**Calculated band gaps of crystals that contain lead**

The table below lists the band gaps of 11 crystals that contain lead, as I calculated them with LDA in FLEUR MaX-R8.1. The crystal structures come from an earlier relaxation with HSE06. No calculation was needed for the mean atomic mass, since the formula fixes it.

```
crystal,mean atomic mass (u),band gap (eV)
PbTiO3 (P4mm),60.6,1.855
MgPb2S3 (P-3m1),89.1,0.379
PbSe (rock salt),143.1,0.257
BaSrPb2O6 (Imm2),73.5,0.362
PbTe (rock salt),167.4,0.699
PbS (rock salt),119.6,0.292
SrPb3O4 (I4mm),96.7,1.910
BaPb3O4 (I4mm),102.9,1.935
Ba3PbO4 (Amm2),85.4,1.789
HfPbN2 (P4/nmm),103.4,0.667
MgPbP2 (I-42d),73.4,0.336
```

In this table the largest band gap belongs to BaPb3O4, with 1.935 eV, and the smallest band gap to PbSe, with 0.257 eV. Sorting the crystals by band gap does not bring their mean atomic mass into any recognisable order. As usual for LDA, the calculated band gaps are likely smaller than measured ones.